# Density and mean nearest-neighbour distance for crystals that contain lead

VASP 6.6.1 was used with PBE+U to calculate the density and mean nearest-neighbour distance of the 17 crystals that contain lead tabulated below. Mean atomic mass depends only on the formula, so it is listed as given rather than computed.

```
crystal             structure  mean atomic mass (u)  density (g/cm³)  mean nearest-neighbour distance (Å)
CaTi2PbO6                Amm2                    44              5.5                               1.9903
BaPbO3       cubic perovskite                    79              7.9                               2.3557
PbTiO3                   Amm2                    61              7.8                               2.0562
Ti2SnPb3O9             P4/mmm                    65              8.3                               2.1639
Zn5PbTe3Se3              P3m1                    96              5.7                               2.5843
Pb3Te2S                 P-3m1                   151              7.8                               3.1498
SnPbO3       cubic perovskite                    75              8.8                               2.2340
TiSnPb2O6              P4/mmm                    68              8.4                               2.1690
CaMoPb2O6               Fm-3m                    65              7.3                               2.1679
SrZr2PbO6                Pmm2                    57              6.4                               2.1597
TiTaPb2O6              P4/mmm                    74              9.3                               2.1603
PbZrO3       cubic perovskite                    69              7.8                               2.2668
PbTiO3       cubic perovskite                    61              7.9                               2.1587
PbSe              zinc blende                   143              5.8                               2.9848
PbTiO3                    R3m                    61              7.8                               2.0634
HfTiPb2O6              P4/mmm                    74              9.0                               2.1726
Pb2TeS                 P4/mmm                   144              7.6                               3.1570
```

The values of mean nearest-neighbour distance span from 1.9903 Å (CaTi2PbO6) up to 3.1570 Å (Pb2TeS). On the whole, mean nearest-neighbour distance and mean atomic mass rise together: where the mean nearest-neighbour distance is larger, the mean atomic mass tends to be higher as well. One counter-example is TiSnPb2O6, whose mean nearest-neighbour distance of 2.1690 Å is larger than the 2.1603 Å of TiTaPb2O6. Even so, its mean atomic mass is lower, at 68 u compared with 74 u.

Whether each of these crystals can be made is not shown by the calculations, and some of them exist only on paper.